**Computed density, formation energy and volume per atom of crystals of space group P-6m2**

Below are the density, formation energy and volume per atom of 15 crystals of space group P-6m2. None of these numbers are measured. They come from PBEsol calculations done in GPAW.

```
crystal    density (g/cm³)  formation energy (eV/atom)  volume per atom (Å³)
LiMg4As3               3.2                      −0.373                 21.29
Ca3TiAs2C              3.5                      −0.381                 22.35
Ca3ZrAs2C              3.7                      −0.490                 23.72
BaAl9FeNi              3.8                      −0.379                 17.82
Ca3HfAs2C              4.6                      −0.459                 23.51
Sc2ZnGeO6              4.8                      −2.487                 11.25
FeSbTe2S2              6.4                      −0.023                 21.46
Mn3Fe3Si2              7.4                      −0.276                 10.84
ScTaInC                9.0                      −0.618                 16.25
ZrHfInC                9.4                      −0.791                 17.54
Pd8SiGe3              10.5                      −0.472                 14.50
CuPd2Bi               10.7                       0.026                 18.83
InCo4Bi               11.1                       0.377                 13.99
HfTiWC                11.8                      −0.220                 14.84
HfW5N6                16.0                      −0.354                 10.24
```

Ca3ZrAs2C has the largest volume per atom, at 23.72 Å³, while HfW5N6 has the smallest, at 10.24 Å³. On the whole, the volume per atom goes down as the density goes up: where the density is higher, the volume per atom is usually smaller. CuPd2Bi and Sc2ZnGeO6 are a case where the trend breaks. Although CuPd2Bi has the higher density, at 10.7 g/cm³ versus 4.8 g/cm³, its volume per atom is larger, at 18.83 Å³ versus 11.25 Å³. CuPd2Bi has the larger volume per atom, yet it is the denser of the two. The reason is that its atoms are heavier on average: 121.34 u against 32.39 u for Sc2ZnGeO6. Density is mean atomic mass over volume per atom, so the heavier atoms more than make up for the extra room. The 4 crystals that contain arsenic have a mean volume per atom of 22.72 Å³, while the rest average 15.23 Å³. In Ca3TiAs2C 22.35 Å³, Ca3ZrAs2C 23.72 Å³, Ca3HfAs2C 23.51 Å³, where only one element moves down its group, the volume per atom goes up at some steps and down at others.